### A table of density of states near the Fermi level, mean nearest-neighbour distance, work function and surface energy for films with (111) faces

Using GPAW with LDA, we obtained the density of states near the Fermi level, mean nearest-neighbour distance, work function and surface energy of 8 films with (111) faces, listed below.

```
crystal     crystal structure    film  DOS within 0.2 eV of the Fermi level (states/eV per atom)  mean nearest-neighbour distance (Å)  work function (eV)  surface energy (J/m²)
Li3Sb(111)         Cu3Au type  11.8 Å                                                      0.408                                 2.85                 4.1                  0.494
Al(111)                   fcc   9.3 Å                                                      0.481                                 2.81                 4.2                  1.005
Te(111)                 Pm-3m   3.6 Å                                                      0.786                                 2.79                 4.2                  0.637
LiCd(111)               Fd-3m  11.2 Å                                                      0.343                                 2.74                 3.2                  0.744
MnPt3(111)         Cu3Au type   6.7 Å                                                      1.225                                 2.68                 5.7                  2.214
Al2Au(111)       antifluorite   6.9 Å                                                      0.585                                 2.55                 4.6                  1.246
Al3Co(111)         Cu3Au type   8.6 Å                                                      0.544                                 2.53                 4.5                  1.012
CoSi2(111)           fluorite  12.2 Å                                                      0.510                                 2.27                 5.2                  1.786
```

The mean nearest-neighbour distance is largest for Li3Sb(111) (2.85 Å) and smallest for CoSi2(111) (2.27 Å). The surface energy and the mean nearest-neighbour distance broadly move in opposite directions: where the surface energy is higher, the mean nearest-neighbour distance is mostly smaller. For MnPt3(111) and Al3Co(111) the pattern is reversed: MnPt3(111) leads in surface energy (2.214 J/m² against 1.012 J/m²), yet its mean nearest-neighbour distance is larger (2.68 Å against 2.53 Å).